## The Debye temperature and maximum zone-centre phonon frequency without LO shift of crystals of four elements

For 15 crystals of four elements we tabulate the Debye temperature and maximum zone-centre phonon frequency without LO shift. These are computed results, obtained with MACE-MPA-0 using MACE.

<table>
<tr><th>crystal</th><th>structure</th><th>elastic Debye temperature (K)</th><th>max. phonon at Γ, no LO shift (cm⁻¹)</th></tr>
<tr><td>Y2PTe2O</td><td>P-3m1</td><td>277.14</td><td>239.98</td></tr>
<tr><td>TiCoCuPt</td><td>Pmmm</td><td>401.13</td><td>265.46</td></tr>
<tr><td>Na2LaNdO4</td><td>I-4m2</td><td>379.86</td><td>359.76</td></tr>
<tr><td>Al8CoNi4Pt</td><td>P2/m</td><td>495.77</td><td>364.17</td></tr>
<tr><td>Li4MgRh2Pb</td><td>R3m</td><td>243.49</td><td>369.22</td></tr>
<tr><td>VWCN</td><td>Pmm2</td><td>529.84</td><td>489.39</td></tr>
<tr><td>Zr4HfCN4</td><td>R-3m</td><td>607.45</td><td>530.51</td></tr>
<tr><td>TiTaSiC</td><td>R3m</td><td>379.64</td><td>547.16</td></tr>
<tr><td>YScTi2O6</td><td>P-3m1</td><td>509.43</td><td>573.09</td></tr>
<tr><td>ZrHfTi2N4</td><td>Pmmm</td><td>605.80</td><td>578.98</td></tr>
<tr><td>MgSc2HfO6</td><td>R3</td><td>551.96</td><td>649.78</td></tr>
<tr><td>HfTi2NbO8</td><td>C2/m</td><td>547.87</td><td>651.48</td></tr>
<tr><td>Ca2LaRuO6</td><td>R-3</td><td>438.49</td><td>663.35</td></tr>
<tr><td>GaCuW2O8</td><td>P2</td><td>370.74</td><td>782.97</td></tr>
<tr><td>ZrSi2GeO8</td><td>C2</td><td>308.70</td><td>1003.68</td></tr>
</table>

The maximum zone-centre phonon frequency without LO shift ranges from 239.98 cm⁻¹ for Y2PTe2O up to 1003.68 cm⁻¹ for ZrSi2GeO8. We find no clear pattern linking the maximum zone-centre phonon frequency without LO shift to the Debye temperature in this set. Averaged over the 3 crystals that contain zirconium, the maximum zone-centre phonon frequency without LO shift is 704.39 cm⁻¹. For the remaining crystals it is 496.32 cm⁻¹.